# Table of crystals that contain germanium with effective hole mass and minimum direct gap

Below are 10 crystals that contain germanium. The columns give their effective hole mass and minimum direct gap. These values come from LDA (VWN) calculations in FLEUR. A separate relaxation with rev-vdW-DF2 gave the crystal structures. The column for mean atomic mass needs no calculation. It follows directly from the formula.

\begin{tabular}{lrrr}
\hline
crystal & mean atomic mass (u) & hole mass (mₑ) & minimum direct gap (eV) \\
\hline
GeSnO2 (P4/nmm) & 55.8 & 1.096 & 1.915 \\
GeSnS2 (Pmn2\_1) & 63.9 & 0.311 & 1.100 \\
Lu2Ge2O5 (P-3m1) & 63.9 & 1.846 & 0.832 \\
Sc2Ge2Se5 (P-3m1) & 70.0 & 0.819 & 0.721 \\
Ge3SnSe4 (Pm) & 81.6 & 0.355 & 0.746 \\
GeSnTeS (R3m) & 87.8 & 0.164 & 0.331 \\
Sc4GeTe7 (P-3m1) & 95.5 & 0.392 & 0.958 \\
GeSnTeSe (P2\_1/m) & 99.5 & 0.358 & 0.416 \\
ScGe2SbTe5 (P3m1) & 105.6 & 0.135 & 0.437 \\
GeBi4Te7 (P-3m1) & 150.1 & 0.084 & 0.356 \\
\hline
\end{tabular}

The effective hole mass ranges from 0.084 mₑ to 1.846 mₑ. The low end is GeBi4Te7. The high end is Lu2Ge2O5. Crystals with a higher mean atomic mass mostly have a smaller effective hole mass. This is a tendency, not a strict rule.

Sc4GeTe7 and GeSnS2 go against this tendency. Sc4GeTe7 has the higher mean atomic mass, 95.5 u against 63.9 u. Yet its effective hole mass is larger, 0.392 mₑ against 0.311 mₑ. Another exception follows from GeSnTeSe and GeSnTeS. For GeSnTeSe, the mean atomic mass is 99.5 u. For GeSnTeS, it is 87.8 u. So GeSnTeSe has the higher mean atomic mass. The effective hole mass of GeSnTeSe, however, is larger: 0.358 mₑ against 0.164 mₑ. 5 crystals contain tellurium. Their mean effective hole mass is 0.227 mₑ. The mean for the others is 0.885 mₑ.